**Results for films that contain silicon: work function and density of states near the Fermi level**

Calculations with LDA in SIESTA give the work function and density of states near the Fermi level of 7 films that contain silicon, collected in the table. The structures used here were obtained from an earlier relaxation with PBEsol.

| crystal | crystal structure | film | work function (eV) | DOS within 0.2 eV of the Fermi level (states/eV per atom) |
|---|---|---|---|---|
| Ba2SrSi6(010) | C2/m | 8.0 Å | 3.182 | 0.32 |
| NbFeCoSi(110) | F-43m | 4.1 Å | 4.191 | 0.92 |
| TaSi2(0001) | P6_222 | 4.4 Å | 4.425 | 0.61 |
| NiPdSi(11-20) | P3m1 | 5.9 Å | 4.843 | 0.55 |
| Mn2Co2SiGe(11-20) | P-6m2 | 6.0 Å | 4.867 | 1.06 |
| Si3Ge2C(11-20) | P3m1 | 5.5 Å | 4.928 | 0.43 |
| CoNiSi4(100) | – | 8 Å, Co at the surface | 5.064 | 0.41 |

The work function varies without a discernible dependence on the density of states near the Fermi level. At the extremes of work function lie CoNiSi4(100), with 5.064 eV, and Ba2SrSi6(010), with 3.182 eV.